A survey of density and mean nearest-neighbour distance in crystals that contain zirconium

For 12 crystals that contain zirconium we collect here the density and mean nearest-neighbour distance, obtained from calculations with PBE in the unnamed code. It should be kept in mind that the mean atomic mass follows from the formula alone and is not a computed result.

| crystal | mean atomic mass (u) | density (g/cm³) | mean nearest-neighbour distance (Å) |
|---|---|---|---|
| ZrHf3N2 (Immm) | 109.1 | 11.5 | 2.24 |
| Zr2NiPdSn2 (P-4m2) | 97.5 | 7.9 | 2.69 |
| Zr3O (R-3c) | 72.4 | 6.7 | 2.27 |
| ZrTiGe (Cmcm) | 70.6 | 6.3 | 2.69 |
| Zr2Al (I4/mcm) | 69.8 | 5.5 | 2.85 |
| ZrWP2O2 (Cm) | 61.5 | 5.4 | 2.08 |
| ZrNbCN (P4mm) | 52.5 | 7.4 | 2.24 |
| ZrTi6MoS16 (Immm) | 41.1 | 3.4 | 2.38 |
| ZrHfSi2O8 (I-4m2) | 37.8 | 5.6 | 1.72 |
| ZrAlCN (P4/mmm) | 36.1 | 5.3 | 2.22 |
| ZrCrSiN3 (P3m1) | 35.6 | 6.1 | 2.01 |
| ZrAl4C4 (P-3m1) | 27.5 | 3.8 | 2.05 |

Of the crystals in the table, Zr2Al has the largest mean nearest-neighbour distance, at 2.85 Å, and ZrHfSi2O8 the smallest, at 1.72 Å. Crystals with a higher mean atomic mass mostly show a larger mean nearest-neighbour distance too, even if a few do not follow this pattern. Compare ZrHf3N2 with Zr2Al. Although ZrHf3N2 has the higher mean atomic mass (109.1 u versus 69.8 u), its mean nearest-neighbour distance of 2.24 Å is smaller than that of Zr2Al, which is 2.85 Å.

Not every crystal considered here need be one that can be made. Some exist only on paper, and calculations of this kind cannot settle the question.